# Crystals that contain titanium: mean nearest-neighbour distance, density and formation energy

The mean nearest-neighbour distance, density and formation energy below were calculated for 10 crystals that contain titanium with PET-MAD-S 1.6+D3(BJ), using UPET. Mean atomic mass is fixed by the formula and is not a result of the calculations.

```
crystal                mean nearest-neighbour distance (Å)  density (g/cm³)  mean atomic mass (u)  formation energy (eV/atom)
TiPtSi (Pnma)                                       2.4523           10.321                 90.34                      −1.102
TiPtGe (half-Heusler)                               2.5633           10.105                105.19                      −0.969
TiPbN2 (P3m1)                                       2.0083            7.042                 70.77                      −0.670
Hf2TiS6 (C2/m)                                      2.4763            5.184                 66.36                      −1.792
Rb4TiPtF12 (P-3m1)                                  2.1342            4.769                 45.16                      −3.010
TiNF (half-Heusler)                                 2.1135            4.620                 26.96                      −2.091
Ti2BrN2Cl (Pmm2)                                    2.1723            3.805                 39.85                      −1.805
TiBr3Cl (P2)                                        2.3769            3.760                 64.61                      −1.640
TiMoN2F4 (Amm2)                                     1.7933            3.546                 30.98                      −2.144
Li2TiF6 (P4_2/mnm)                                  1.8953            3.136                 19.53                      −3.546
```

On the whole, the formation energy is higher where the mean atomic mass is higher. Compare Rb4TiPtF12 and TiNF: the mean atomic mass of Rb4TiPtF12 is higher (45.16 u against 26.96 u), but its formation energy is lower (−3.010 eV/atom against −2.091 eV/atom).